**Calculated volume per atom, band gap on the k-point mesh and net spin moment per atom for crystals of space group P3m1 that contain oxygen**

The table below gives the volume per atom, band gap on the k-point mesh and net spin moment per atom of 15 crystals of space group P3m1 that contain oxygen, calculated with PBE+U in VASP 6.6.1. A gap below 0.1 eV counts as zero. The column for mean atomic mass follows from each formula alone and is independent of the calculations.

```
crystal	mean atomic mass (u)	volume per atom (Å³)	gap on the k-point mesh (eV)	net moment per atom (μB)
YMn3CuO8	34	11.59	0.00	0.692
LiYMn3O8	30	11.10	1.27	0.692
LaCr3CuO8	37	12.57	0.00	0.462
NaYCr3O8	30	11.99	0.73	0.462
Ba2CoRuO6	53	13.56	0.00	0.358
Zn4CoO5	40	12.39	0.32	0.300
MgMnZn8O10	38	12.57	0.00	0.249
YV3AgO8	37	12.44	1.29	0.231
Mg7Mn5O12	27	10.36	2.32	0.208
MnCo4O5	37	12.57	0.38	0.200
Ba2TiCrO6	47	13.32	0.00	0.200
MgZn4Co3O8	37	12.32	0.84	0.187
MgZn8CoO10	38	12.37	0.45	0.150
Zn7CdNi2O10	42	12.65	0.00	0.005
MnHg4O5	94	17.64	0.00	0.002
```

There is a general tendency for the volume per atom to be smaller where the band gap on the k-point mesh is larger, although the pattern is not strict. One departure from the trend involves YV3AgO8 and YMn3CuO8. The band gap on the k-point mesh is 1.29 eV for YV3AgO8 and 0.00 eV for YMn3CuO8, whereas the volume per atom is 12.44 Å³ and 11.59 Å³ respectively, so the volume per atom of YV3AgO8 is larger despite its larger band gap on the k-point mesh.